## Density, volume per atom and formation energy of crystals that contain rhenium

For 17 crystals that contain rhenium, the table gives the density, volume per atom and formation energy that PBE calculations in VASP yield.

```
crystal,structure,density (g/cm³),volume per atom (Å³),formation energy (eV/atom)
ReWMoO9,P2/m,5.6,15.2,-1.8716
ReMoO6,P4mm,5.7,13.8,-1.7708
ReMoO6,P2_1/m,5.7,13.8,-1.7732
Sr2CoReO6,I4/m,6.8,12.6,-2.0539
FeReB8,C2/m,6.9,7.9,-0.0786
BaReO3,P6_3/mmc,7.9,15.6,-1.8855
AuReO4,I4_1/a,8.0,15.4,-0.9501
CrCo2ReP2,Pmn2_1,9.9,11.6,-0.4711
TiReSi,P-62m,10.0,14.5,-0.7288
LaRe2SiC,Cmcm,11.0,16.6,-0.4289
Zn4CuRe3,Im-3m,13.1,14.0,0.4621
Ru5Re,P-62m,13.7,13.9,-0.0466
AgRe,Cmmm,15.2,16.1,0.7036
TaCoRe,P3m1,15.8,14.9,0.0566
ReW6Mo,P-4m2,17.7,16.2,0.0990
RuRe5,P-62m,19.4,14.7,-0.0286
PdIrRe6,P-6m2,19.9,14.8,-0.1449
```

Of all entries, AgRe has the highest formation energy, at 0.7036 eV/atom, and Sr2CoReO6 the lowest formation energy, at −2.0539 eV/atom. Crystals with a higher density mostly have a higher formation energy as well. Compare PdIrRe6 with Zn4CuRe3: the density is 19.9 g/cm³ for PdIrRe6 and 13.1 g/cm³ for Zn4CuRe3, while the formation energy is −0.1449 eV/atom and 0.4621 eV/atom. So the crystal with the higher density here has the lower formation energy. A similar density, 6.8 g/cm³ for Sr2CoReO6 and 6.9 g/cm³ for FeReB8, does not bring a similar formation energy. The values are −2.0539 eV/atom and −0.0786 eV/atom. The 6 crystals that contain oxygen have a mean formation energy of −1.7175 eV/atom, the others a mean of −0.0551 eV/atom. Because PBE usually overestimates volumes slightly, the densities it gives are usually slightly too low.